This page gives calculated Fermi velocity and density of states near the Fermi level for 8 crystals of three elements. The calculations were done in VASP at the PBE+D3(BJ) level.

| crystal | structure | mean Fermi velocity (×10⁵ m/s) | DOS within 0.2 eV of the Fermi level (states/eV per atom) |
|---|---|---|---|
| YInCl2 | R3m | 1.67 | 1.034 |
| TaPF | P3m1 | 3.80 | 0.636 |
| NbSeS | P3m1 | 4.75 | 0.566 |
| MgCuO2 | P-6m2 | 2.96 | 0.452 |
| InAgBi | Imm2 | 9.11 | 0.437 |
| NaAlTe2 | Amm2 | 6.15 | 0.400 |
| CdCuO2 | P4/mmm | 6.11 | 0.194 |
| GaSbAs2 | P3m1 | 5.62 | 0.167 |

The highest Fermi velocity in the table belongs to InAgBi (9.11 ×10⁵ m/s), the lowest Fermi velocity to YInCl2 (1.67 ×10⁵ m/s). There is a rough trend that the density of states near the Fermi level is lower where the Fermi velocity is higher. InAgBi and GaSbAs2 do not follow this. The Fermi velocity of InAgBi is higher (9.11 ×10⁵ m/s versus 5.62 ×10⁵ m/s), but its density of states near the Fermi level of 0.437 states/eV per atom is higher than the 0.167 states/eV per atom of GaSbAs2.